Crystals that contain oxygen: shear modulus and density

Calculated values (MACE-MPA-0, MACE) of the shear modulus and density are tabulated for 14 crystals that contain oxygen.

| crystal | structure | shear modulus (GPa) | density (g/cm³) |
|---|---|---|---|
| Ba2SrCaTi4O12 | I4/mmm | 98 | 5.198 |
| Y4Hf3SnO14 | R-3m | 98 | 7.053 |
| Ba2SrHf3O9 | P4/mmm | 97 | 7.877 |
| KYHf2O6 | Fm-3m | 88 | 6.972 |
| Ce3ZrO8 | Pm-3m | 64 | 6.802 |
| MgZnGeO4 | Imma | 64 | 4.889 |
| ScGa2BiO6 | R3 | 57 | 6.861 |
| Cd2SiGeO6 | R3 | 55 | 6.211 |
| MgZnO2 | R3m | 45 | 4.108 |
| NiPbBi2O6 | R3 | 39 | 9.103 |
| LaAl2FeO6 | P4/mmm | 38 | 5.422 |
| Cd4SiSnO8 | F-43m | 35 | 6.468 |
| LiAgBi2O6 | R32 | 33 | 7.677 |
| Na6CuAgO4 | R-3 | 11 | 3.268 |

Split by whether they contain hafnium, the crystals give mean shear moduli of 94 GPa (3 crystals) and 49 GPa (the rest). The density is of no clear help in judging the shear modulus for these crystals. These results do not establish that every crystal listed can be made. Some have been described only on paper.